GPAW 26.7.0 calculations with PBEsol give the mean nearest-neighbour distance and work function listed here for 15 films with (10-10) faces.

\begin{tabular}{lrrrr}
\hline
crystal & crystal structure & film & mean nearest-neighbour distance (Å) & work function (eV) \\
\hline
Al3Pt2(10-10) & P-3m1 & 7.3 Å & 2.4683 & 4.76 \\
PtTe2(10-10) & – & 14 Å, Te at the surface & 2.6511 & 4.85 \\
NbC(10-10) & NiAs type & 5.4 Å & 2.1338 & 3.80 \\
FeGe(10-10) & P6/mmm & 14.1 Å & 2.4196 & 4.52 \\
PtPb(10-10) & NiAs type & 3.7 Å & 2.7544 & 4.19 \\
Nb2CN(10-10) & R-3m & 4.5 Å & 2.0226 & 4.26 \\
Ti3Ta(10-10) & – & 10 Å, Ta at the surface & 2.7540 & 4.87 \\
CuAuSn2(10-10) & P-3m1 & 11.0 Å & 2.6473 & 4.41 \\
TiGaNi(10-10) & P-62m & 5.8 Å & 2.4601 & 4.31 \\
SrAs(10-10) & P-62m & 21.4 Å & 2.8265 & 2.69 \\
InAg3(10-10) & P-3m1 & 7.8 Å & 2.8271 & 4.33 \\
CdNiSn2(10-10) & – & 7 Å, Sn at the surface & 2.5710 & 4.22 \\
MnZnSe2(10-10) & P-3m1 & 9.8 Å & 2.6043 & 4.99 \\
AlCo(10-10) & R-3m & 4.6 Å & 2.3613 & 4.37 \\
CoPdSn2(10-10) & P-3m1 & 6.8 Å & 2.5296 & 4.20 \\
\hline
\end{tabular}

In this table the work function and the mean nearest-neighbour distance show no clear relation. The mean nearest-neighbour distance is largest for InAg3(10-10), at 2.8271 Å, and smallest for Nb2CN(10-10), at 2.0226 Å.